## A table of lattice parameter a and band gap for crystals with the fluorite structure that contain oxygen

For 6 crystals with the fluorite structure that contain oxygen, we calculated the lattice parameter a and band gap using WC as implemented in SIESTA 5.4.2, and the results are collected here. Band gaps calculated with WC are usually smaller than measured ones.

```
crystal  a (Å)  band gap (eV)
SnO2      5.14           0.00
ZrO2      5.08           3.25
HfO2      5.04           3.73
GeO2      4.83           0.00
TiO2      4.79           1.10
SiO2      4.57           1.84
```

No clear trend links the band gap to the lattice parameter a within this table.